Below are the density and density of states near the Fermi level of 12 crystals that contain aluminium, all calculated with PBE in GPAW 26.7.0. Since PBE usually gives slightly larger volumes than measured, the densities come out slightly too low.

| crystal | density (g/cm³) | DOS within 0.2 eV of the Fermi level (states/eV per atom) |
|---|---|---|
| Al3Cu (I4/mmm) | 3.93 | 0.4 |
| TiAl4Mo (F222) | 4.35 | 0.9 |
| Al5Co2 (C2/m) | 4.48 | 0.4 |
| Al6CoRh (P-6m2) | 4.51 | 0.2 |
| TiAl2Ru (Heusler) | 5.71 | 1.0 |
| Al2CuAg (P-6m2) | 6.07 | 0.3 |
| Al2CoMo (P4/mmm) | 6.42 | 0.6 |
| AlGaNi2 (Heusler) | 7.24 | 0.4 |
| AlNi3Bi (P-6m2) | 8.80 | 0.6 |
| AlAu (P2_1/m) | 10.48 | 0.3 |
| AlNiRuW (F-43m) | 11.27 | 0.8 |
| AlCoPt (P3m1) | 11.44 | 0.9 |

As far as this table goes, knowing the density of states near the Fermi level tells you little about the density.